## Computed band gap, formation energy and effective electron mass for crystals that contain strontium

Below: band gap, formation energy and effective electron mass for 8 crystals that contain strontium, as calculated with PBEsol in VASP 6.6.1. Mean atomic mass was not a result of the runs. It was worked out from each formula.

| crystal | structure | mean atomic mass (u) | band gap (eV) | formation energy (eV/atom) | electron mass (mₑ) |
|---|---|---|---|---|---|
| Sr6GaAs5 | P6_3/mcm | 81 | 0.5 | −1.030 | 0.240 |
| SrHfS3 | P4mm | 72 | 0.6 | −1.739 | 0.234 |
| BaSrBi4O12 | P2/m | 70 | 1.4 | −1.449 | 0.399 |
| Sr4SnPbO8 | C2/m | 57 | 2.0 | −2.306 | 0.498 |
| SrCaHfPbO6 | F-43m | 61 | 2.6 | −2.525 | 0.315 |
| SrCa3Nb2O9 | P-3m1 | 36 | 3.0 | −2.899 | 0.716 |
| BaSrPb2HF7 | Amm2 | 64 | 3.2 | −2.749 | 0.632 |
| SrCa3Al6O13 | R3m | 25 | 3.7 | −3.090 | 0.454 |

The effective electron mass ranged from 0.234 mₑ for SrHfS3 up to 0.716 mₑ for SrCa3Nb2O9. A larger effective electron mass tended to go with a larger band gap in this table. SrCa3Nb2O9 and SrCa3Al6O13 were one exception. Although SrCa3Nb2O9 had the larger effective electron mass (0.716 mₑ, against 0.454 mₑ for SrCa3Al6O13), its band gap of 3.0 eV was smaller than the 3.7 eV of SrCa3Al6O13.